### Formation energy, minimum optical phonon frequency and Debye temperature for a set of crystals that contain sulfur

This table contains 15 crystals that contain sulfur. Their formation energy, minimum optical phonon frequency and Debye temperature were computed with WC in SIESTA 5.4.2.

```
crystal    structure  formation energy (eV/atom)  min. optical phonon at Γ (cm⁻¹)  elastic Debye temperature (K)
Pb2SO           R-3m                     −0.8543                            58.59                          235.0
CsLi3S2        P-3m1                     −1.0689                           −89.54                          157.5
ZnSnS2          R-3m                     −0.6246                            48.22                          292.0
Zn4TeSe2S       Pmm2                     −0.5582                            44.67                          256.3
Hg3TeS2        I-4m2                     −0.2336                            22.17                          149.1
CuAsS2          P3m1                     −0.2223                            56.64                          339.2
Zn3TeS2        I-4m2                     −0.5901                            51.61                          270.9
FeRuS4          P2/m                     −0.8046                           180.45                          639.0
CuInS2         P-4m2                     −0.5225                            64.66                          282.4
ZnHgS2        P6_3mc                     −0.5270                            19.63                          194.1
KTiS2          P-3m1                     −1.5729                           116.60                          431.1
Hg2SeS          R-3m                     −0.2711                           −66.84                          197.6
Cd2PbSe2S      P-3m1                     −0.5703                            62.49                          239.3
ZnPbS2          R-3m                     −0.6646                            78.14                          266.9
Mg3SO2         P-3m1                     −2.2023                           177.63                          719.2
```

Crystals with a higher Debye temperature tend to have a higher minimum optical phonon frequency as well. The tendency is not followed by ZnSnS2 and Cd2PbSe2S. Although the Debye temperature of ZnSnS2 is higher (292.0 K against 239.3 K), its minimum optical phonon frequency is lower than that of Cd2PbSe2S (48.22 cm⁻¹ against 62.49 cm⁻¹). Likewise, CuAsS2 is found to have a higher Debye temperature than ZnPbS2, 339.2 K as opposed to 266.9 K, while its minimum optical phonon frequency is nevertheless lower, with 56.64 cm⁻¹ for CuAsS2 and 78.14 cm⁻¹ for ZnPbS2.

A negative entry in the table of phonon frequencies is to be read as an imaginary frequency. Such a frequency indicates that the structure, in this form, is not stable.